For 9 crystals of space group F-43m, density, band gap, Fermi velocity and lattice parameter a were computed at the vdW-DF-cx level using SIESTA and are summarized in the table.

| crystal | density (g/cm³) | band gap (eV) | mean Fermi velocity (×10⁵ m/s) | a (Å) |
|---|---|---|---|---|
| Li2AlRh | 4.4 | 0.0 | 7.75 | 6.01 |
| Li2InRh | 6.2 | 0.0 | 7.42 | 6.30 |
| Li2GaRh | 5.8 | 0.0 | 7.71 | 5.99 |
| LiMgPtSn | 8.4 | 0.0 | 9.68 | 6.49 |
| LiMgPdSn | 6.2 | 0.0 | 9.77 | 6.50 |
| LiMgAuSn | 7.7 | 0.0 | 8.38 | 6.68 |
| Li2InPd | 6.0 | 0.0 | 8.81 | 6.39 |
| Li2InNi | 5.2 | 0.0 | 6.62 | 6.20 |
| Li2InPt | 8.3 | 0.0 | 8.73 | 6.37 |

A larger lattice parameter a is mostly accompanied by a higher density. LiMgPdSn deviates from this trend: its lattice parameter a (6.50 Å) exceeds that of Li2InPt (6.37 Å), yet its density (6.2 g/cm³) is lower than that of Li2InPt (8.3 g/cm³). A second exception is LiMgAuSn against LiMgPtSn: the lattice parameter a of LiMgAuSn is larger (6.68 Å against 6.49 Å), yet its density is lower (7.7 g/cm³ against 8.4 g/cm³).